The table below lists the elastic constant C44, bulk modulus, density and elastic constant C11 of 10 crystals that contain strontium, calculated with PET-OMat-S in UPET. Some of the crystals considered here exist only on paper, and the calculations do not show which of them can be made.

<table>
<tr><th>crystal</th><th>structure</th><th>C44 (GPa)</th><th>bulk modulus (GPa)</th><th>density (g/cm³)</th><th>C11 (GPa)</th></tr>
<tr><td>SrRu2SnO6</td><td>Fm-3m</td><td>52.8</td><td>157.0</td><td>6.707</td><td>230.2</td></tr>
<tr><td>SrRu2PbO6</td><td>Fm-3m</td><td>57.2</td><td>156.8</td><td>7.804</td><td>231.8</td></tr>
<tr><td>SrFe2SnO6</td><td>P4/mmm</td><td>80.0</td><td>140.7</td><td>5.820</td><td>206.9</td></tr>
<tr><td>Sr2FePtO6</td><td>P4/mmm</td><td>68.0</td><td>136.0</td><td>6.857</td><td>204.0</td></tr>
<tr><td>SrGaNO2</td><td>P4/mmm</td><td>15.4</td><td>116.8</td><td>5.244</td><td>183.2</td></tr>
<tr><td>SrMnFeAsO6</td><td>R3</td><td>59.1</td><td>94.3</td><td>5.002</td><td>213.4</td></tr>
<tr><td>SrAg2Se2</td><td>P-3m1</td><td>7.8</td><td>49.0</td><td>6.051</td><td>78.7</td></tr>
<tr><td>Sr2SnBiP2</td><td>P4mm</td><td>12.3</td><td>40.5</td><td>5.178</td><td>68.0</td></tr>
<tr><td>SrAsH</td><td>R3m</td><td>26.0</td><td>32.9</td><td>4.001</td><td>58.8</td></tr>
<tr><td>BaSrGe</td><td>half-Heusler</td><td>5.9</td><td>22.9</td><td>4.021</td><td>50.3</td></tr>
</table>

The elastic constant C11 and the bulk modulus broadly move together: crystals with a higher elastic constant C11 mostly show a higher bulk modulus. For SrMnFeAsO6 and Sr2FePtO6 the pattern is reversed: SrMnFeAsO6 has the higher elastic constant C11 (213.4 GPa vs 204.0 GPa) but the lower bulk modulus (94.3 GPa vs 136.0 GPa). The highest bulk modulus in the table belongs to SrRu2SnO6, at 157.0 GPa, and the lowest to BaSrGe, at 22.9 GPa.